## Results for band gap and electron affinity of films that contain fluorine

The table below lists the band gap and electron affinity of 8 films that contain fluorine. All values were calculated with PBEsol+D3(BJ) using SIESTA 5.4.2.

```
crystal        crystal structure                     film  band gap (eV)  electron affinity (eV)
RbLaF4(11-20)               R-3m                    8.3 Å            6.2                    0.65
LuOF(0001)                  R-3m                    6.2 Å            4.7                    1.78
KSbF6(001)                 Fm-3m                    4.5 Å            4.9                    4.23
ZnHgF4(100)                 Cmmm                   14.0 Å            1.8                    6.03
LaOF(0001)                  R-3m                   13.4 Å            4.1                    1.54
SrF2(111)               fluorite                    6.7 Å            7.0                    0.41
LaAgF4(11-20)               R-3m                    4.1 Å            3.7                    2.95
RbAgF2(001)                    –  11 Å, Ag at the surface            1.8                    4.46
```

Of all entries, the electron affinity of ZnHgF4(100) is the largest, with 6.03 eV. The electron affinity of SrF2(111) is the smallest, with 0.41 eV. Crystals with a larger band gap tend to have a smaller electron affinity. The tendency does not hold for KSbF6(001) and LaOF(0001). Here KSbF6(001) has the larger band gap (4.9 eV, against 4.1 eV for LaOF(0001)), but its electron affinity, 4.23 eV, is larger than the 1.54 eV found for LaOF(0001).